Table of effective electron mass and band gap for crystals that contain lead

I calculated effective electron mass and band gap for 6 crystals that contain lead with PW91, using FLEUR. The results are collected in the table below. For the structures, I used those obtained earlier by relaxation with r2SCAN.

```
crystal,electron mass (mₑ),band gap (eV)
PbClF (P4/nmm),0.4,3.44
PbZrO3 (cubic perovskite),0.3,2.39
CsPbBr3 (cubic perovskite),0.2,1.67
MgPbTeSe (P3m1),0.4,0.83
PbS (rock salt),0.2,0.43
Pb3SeS2 (I4/mmm),0.1,0.38
```

The largest value of band gap in this set, 3.44 eV, is that of PbClF. The smallest, 0.38 eV, is that of Pb3SeS2. In most cases I see a larger band gap go along with a larger effective electron mass. MgPbTeSe and PbZrO3 are an exception. MgPbTeSe has the larger effective electron mass (0.4 mₑ against 0.3 mₑ). Yet its band gap is smaller, at 0.83 eV against 2.39 eV.